The following table collects calculated lattice parameter b, density of states near the Fermi level, lattice parameter a and Fermi velocity for 11 crystals of space group Pmmm that contain silicon. We obtain them with r2SCAN in the unnamed plane-wave code.

| crystal | b (Å) | DOS within 0.2 eV of the Fermi level (states/eV per atom) | a (Å) | mean Fermi velocity (×10⁵ m/s) |
|---|---|---|---|---|
| HfPdWSi | 4.204 | 0.51 | 3.4589 | 3.454 |
| HfWSiGe | 4.046 | 0.52 | 3.4117 | 5.667 |
| ZrTiSi2 | 3.883 | 0.46 | 3.7903 | 4.966 |
| ZrVSi2 | 3.855 | 0.68 | 3.6250 | 4.151 |
| TiIrSi2 | 3.836 | 0.48 | 3.5394 | 4.821 |
| HfTaSi2 | 3.782 | 0.46 | 3.6984 | 6.293 |
| TiPtSi2 | 3.769 | 0.52 | 3.5301 | 4.938 |
| TiVSi2 | 3.759 | 0.64 | 3.4328 | 3.976 |
| NbCoSi2 | 3.737 | 0.69 | 3.5304 | 3.097 |
| TaCoSi2 | 3.721 | 0.63 | 3.5449 | 3.403 |
| VCoSi2 | 3.709 | 0.74 | 3.3178 | 2.411 |

In the series VCoSi2 0.74 states/eV per atom, NbCoSi2 0.69 states/eV per atom, TaCoSi2 0.63 states/eV per atom, only one element changes, moving down its group, and the density of states near the Fermi level decreases at every step. The density of states near the Fermi level and the Fermi velocity tend to move in opposite directions: a higher density of states near the Fermi level usually comes with a lower Fermi velocity. Compare HfWSiGe with TiIrSi2: the density of states near the Fermi level is 0.52 states/eV per atom for HfWSiGe and 0.48 states/eV per atom for TiIrSi2, while the Fermi velocity is 5.667 ×10⁵ m/s and 4.821 ×10⁵ m/s. So the crystal with the higher density of states near the Fermi level here has the higher Fermi velocity. The comparison of ZrVSi2 with HfPdWSi shows the same kind of departure. With 0.68 states/eV per atom against 0.51 states/eV per atom, ZrVSi2 has the higher density of states near the Fermi level, but its Fermi velocity of 4.151 ×10⁵ m/s is higher than that of HfPdWSi, which is 3.454 ×10⁵ m/s.